Distance to the site's neighbours and change in volume per atom in point defects in crystals that contain silicon

This table holds distance to the site's neighbours and change in volume per atom of 12 point defects in crystals that contain silicon. Each value is a PET-OMat-S result from UPET.

```
crystal,crystal structure,defect,mean distance to neighbours (Å),change in volume (%)
Y2Si2O7,C2/m,"Ge-doped, cell of 33 atoms",1.7583,1.417
Si3N4,P6_3/m,12.5% O,1.8155,1.840
TiSiC2,R3m,"Al-doped, cell of 28 atoms",2.0661,1.242
SiN2,Pa-3,"Cl-doped, cell of 48 atoms",2.0801,2.195
Si7Ge3C4,R3m,25% P,2.3023,10.428
Si3C,P-4m2,8.33% Sb,2.4663,4.488
Co3RuSi4,R3,25% Al,2.6226,1.989
WMoSi4,P2,8.33% P,2.6259,0.005
W3Si5Ge,Fmm2,"Mo-doped, cell of 27 atoms",2.6432,-0.064
ZrTiSi2,Pmn2_1,25% Ta,2.6719,0.103
SiGe7,C2/m,3.57% Sb,2.6724,1.845
TiSi2,Fddd,"25% Sn, −3% biaxial strain in the (010) plane",2.7503,10.173
```

Si7Ge3C4 with 25% P has the largest change in volume per atom in the table, 10.428 %. Mo-doped W3Si5Ge has the smallest, −0.064 %. No clear link between change in volume per atom and distance to the site's neighbours appears here. Of the crystals listed, 3 contain carbon. For them the change in volume per atom averages 5.386 %. The remaining crystals average 2.167 %.